# Calculated volume per atom and lattice parameter c of crystals with the hcp structure

The table below lists the volume per atom and lattice parameter c of 10 crystals with the hcp structure. I calculated all values with r2SCAN+rVV10 in VASP.

| crystal | volume per atom (Å³) | c (Å) |
|---|---|---|
| Fe | 9.8 | 3.84 |
| Cu | 11.4 | 4.12 |
| Ru | 13.5 | 4.26 |
| Si | 13.6 | 4.60 |
| Rh | 13.7 | 4.34 |
| Ir | 14.3 | 4.43 |
| Ti | 17.2 | 4.63 |
| Nb | 18.4 | 5.21 |
| Mg | 22.3 | 5.13 |
| Y | 33.1 | 5.67 |

The largest lattice parameter c in the table belongs to Y (5.67 Å), the smallest to Fe (3.84 Å). On the whole, volume per atom rises with lattice parameter c in this table, though not in every case. There are exceptions, such as Si and Rh: Si has the larger lattice parameter c (4.60 Å against 4.34 Å), yet its volume per atom is smaller (13.6 Å³ against 13.7 Å³).